### Elastic constant C12, maximum zone-centre phonon frequency without LO shift and Young's modulus in a set of crystals of space group P-43m

The table below lists the elastic constant C12, maximum zone-centre phonon frequency without LO shift and Young's modulus of 11 crystals of space group P-43m, as calculated with PET-OMat-S in UPET.

<table>
<tr><th>crystal</th><th>C12 (GPa)</th><th>max. phonon at Γ, no LO shift (cm⁻¹)</th><th>Young's modulus (GPa)</th></tr>
<tr><td>Ta3SiC4</td><td>172.42</td><td>690.90</td><td>152</td></tr>
<tr><td>Ti3TaC4</td><td>142.13</td><td>746.46</td><td>148</td></tr>
<tr><td>Ti3NbC4</td><td>139.79</td><td>712.97</td><td>140</td></tr>
<tr><td>Zn3Cu3P4</td><td>75.18</td><td>326.69</td><td>72</td></tr>
<tr><td>Mg3Fe3As4</td><td>42.57</td><td>292.29</td><td>70</td></tr>
<tr><td>GaIn3Sb4</td><td>29.00</td><td>179.09</td><td>47</td></tr>
<tr><td>Zn3Cd3P4</td><td>38.24</td><td>343.69</td><td>46</td></tr>
<tr><td>Cd4TeSe3</td><td>35.32</td><td>162.68</td><td>40</td></tr>
<tr><td>Mg3Pt3As4</td><td>68.67</td><td>244.96</td><td>39</td></tr>
<tr><td>Na2Cd3Se4</td><td>25.19</td><td>249.39</td><td>30</td></tr>
<tr><td>Na3YMgSe4</td><td>31.29</td><td>269.47</td><td>19</td></tr>
</table>

A higher Young's modulus is usually accompanied by a higher elastic constant C12 in this table. An exception is GaIn3Sb4 compared with Mg3Pt3As4. Its Young's modulus is higher: 47 GPa versus 39 GPa. Its elastic constant C12 is lower: 29.00 GPa versus 68.67 GPa.

Averaged over the 3 crystals that contain carbon, the elastic constant C12 is 151.45 GPa. For the remaining crystals the average is 43.18 GPa. At the upper end of the range of elastic constants C12 stands Ta3SiC4 with 172.42 GPa, and at the lower end Na2Cd3Se4 with 25.19 GPa.